Below are 17 point defects in crystals that contain tungsten with their outward shift of the neighbours and maximum shift of a host atom, each calculated with PET-OMat-S+D3(BJ) using UPET.

\begin{tabular}{lrrrr}
\hline
crystal & crystal structure & defect & mean outward shift of neighbours (Å) & max. shift of a host atom (Å) \\
\hline
W2Mo2Se3S5 & P3m1 & Mo vacancy (site 1 of 2), cell of 35 atoms & 0.015 & 0.100 \\
WMo3S8 & Pmm2 & S vacancy (site 4 of 4), cell of 23 atoms & -0.008 & 0.039 \\
W4TeSe7 & P3m1 & Se vacancy (site 7 of 7), cell of 35 atoms & -0.167 & 0.177 \\
W3MoS8 & P-6m2 & Mo-on-W antisite (site 1 of 2), cell of 48 atoms & -0.003 & 0.005 \\
WMoSeS3 & P3m1 & W-on-Mo antisite, cell of 24 atoms & 0.003 & 0.005 \\
WMoTe2S2 & Pmn2\_1 & S vacancy (site 2 of 2), cell of 23 atoms & 0.096 & 0.139 \\
WMoTeS3 & P3m1 & S-on-Te antisite, cell of 24 atoms & -0.040 & 0.041 \\
W4Se7S & P3m1 & S-on-W antisite (site 4 of 4), cell of 36 atoms & 0.057 & 0.092 \\
WMo3Se8 & P-6m2 & Se vacancy (site 1 of 4), cell of 35 atoms & -0.059 & 0.068 \\
WSe2 & P6\_3/mmc & W vacancy, −3\% biaxial strain in the (0001) plane, cell of 23 atoms & -0.067 & 0.070 \\
W2Mo2Se7S & P3m1 & Se-on-Mo antisite (site 2 of 2), cell of 36 atoms & 0.135 & 0.168 \\
WTeS & – & S-on-Te antisite, sheet, cell of 36 atoms & -0.017 & 0.109 \\
W3SeS5 & – & W vacancy (next to 4 S and 2 Se), sheet, cell of 26 atoms & -0.033 & 0.074 \\
WSeS & P-6m2 & W vacancy (next to 3 S and 3 Se), cell of 35 atoms & -0.037 & 0.146 \\
W2Se3S & C2/m & Se vacancy (site 3 of 3), cell of 23 atoms & -0.049 & 0.064 \\
W2SeS3 & P3m1 & Se-on-W antisite (next to 6 S), cell of 24 atoms & 0.091 & 0.128 \\
WMoSe3S & P3m1 & Mo vacancy, −2\% biaxial strain in the (0001) plane, cell of 23 atoms & -0.061 & 0.071 \\
\hline
\end{tabular}

The maximum shift of a host atom and the outward shift of the neighbours show no clear relation in this table.